Calculated mean nearest-neighbour distance, formation energy and density of crystals of four elements

The 13 crystals of four elements in the table were treated with PBEsol in VASP 6.6.1, and their mean nearest-neighbour distance, formation energy and density are given as calculated. The mean atomic mass is not a calculated result but follows directly from the chemical formula.

<table>
<tr><th>crystal</th><th>structure</th><th>mean nearest-neighbour distance (Å)</th><th>mean atomic mass (u)</th><th>formation energy (eV/atom)</th><th>density (g/cm³)</th></tr>
<tr><td>CrRe2MoO12</td><td>P4mm</td><td>1.796</td><td>44.52</td><td>−1.6943</td><td>5.7</td></tr>
<tr><td>SiGeSn4N8</td><td>Pm</td><td>1.892</td><td>49.12</td><td>−0.0601</td><td>5.5</td></tr>
<tr><td>LaFe2BiO6</td><td>R-3</td><td>2.009</td><td>55.56</td><td>−1.6899</td><td>6.2</td></tr>
<tr><td>MgZnCd4N4</td><td>P4/nmm</td><td>2.092</td><td>59.54</td><td>0.3609</td><td>6.7</td></tr>
<tr><td>TaVMoC3</td><td>P3m1</td><td>2.139</td><td>60.65</td><td>−0.3534</td><td>10.1</td></tr>
<tr><td>ZrNb5CN5</td><td>P4mm</td><td>2.171</td><td>53.15</td><td>−1.2473</td><td>8.2</td></tr>
<tr><td>Al3In2As4P</td><td>Imm2</td><td>2.476</td><td>64.12</td><td>−0.3383</td><td>4.4</td></tr>
<tr><td>VW2MoSi8</td><td>Cmmm</td><td>2.576</td><td>61.60</td><td>−0.5117</td><td>7.8</td></tr>
<tr><td>ScNbFe2Mo2</td><td>Imm2</td><td>2.605</td><td>73.58</td><td>−0.0574</td><td>8.2</td></tr>
<tr><td>YCdPt2P</td><td>P4/nmm</td><td>2.632</td><td>124.49</td><td>−0.6358</td><td>10.9</td></tr>
<tr><td>ZrHf4Ta5Si6</td><td>P3</td><td>2.640</td><td>117.40</td><td>−0.6562</td><td>11.5</td></tr>
<tr><td>Cu7Ag4AuSn4</td><td>P-43m</td><td>2.702</td><td>96.76</td><td>0.0314</td><td>10.2</td></tr>
<tr><td>Ca3Ag3As2P</td><td>P-62c</td><td>2.752</td><td>69.41</td><td>−0.8088</td><td>5.7</td></tr>
</table>

No crystal in the table exceeds Ca3Ag3As2P in mean nearest-neighbour distance, at 2.752 Å, and none falls below CrRe2MoO12, at 1.796 Å. Crystals with a larger mean nearest-neighbour distance tend to have a higher mean atomic mass as well. One departure from this trend concerns Ca3Ag3As2P and YCdPt2P. Although the mean nearest-neighbour distance of Ca3Ag3As2P is larger (2.752 Å versus 2.632 Å), its mean atomic mass is lower (69.41 u versus 124.49 u).